Each row gives gap between filled and empty levels and maximum atomic spin moment for one of 6 point defects in crystals that contain chlorine. The numbers were calculated with PBEsol, using Quantum ESPRESSO.

\begin{tabular}{lrrrr}
\hline
crystal & crystal structure & defect & gap between filled and empty levels (eV) & max. spin moment of an atom (μB) \\
\hline
CaCl2 & Pnnm & 12.5\% S & 0.658 & 0.64 \\
LiCl & R-3m & 6.25\% S, +1\% biaxial strain in the (111) plane & 0.299 & 0.53 \\
Cs2LiInCl6 & Fm-3m & 8.33\% O & 0.290 & 0.73 \\
BaCSNCl & P2\_1/m & C-on-N antisite, cell of 30 atoms & 0.284 & 0.10 \\
Mg3H2Cl4 & I4/mmm & Mg vacancy (4-fold site), cell of 35 atoms & 0.000 & 0.10 \\
K4NaCl5 & C2/m & K vacancy (site 2 of 2), cell of 29 atoms & 0.000 & 0.12 \\
\hline
\end{tabular}

In this table, gap between filled and empty levels and maximum atomic spin moment tend to rise together. Compare the C-on-N antisite in BaCSNCl (gap between filled and empty levels 0.284 eV, maximum atomic spin moment 0.10 μB) with the K vacancy in K4NaCl5 (gap between filled and empty levels 0.000 eV, maximum atomic spin moment 0.12 μB). Here the crystal with the larger gap between filled and empty levels has the smaller maximum atomic spin moment.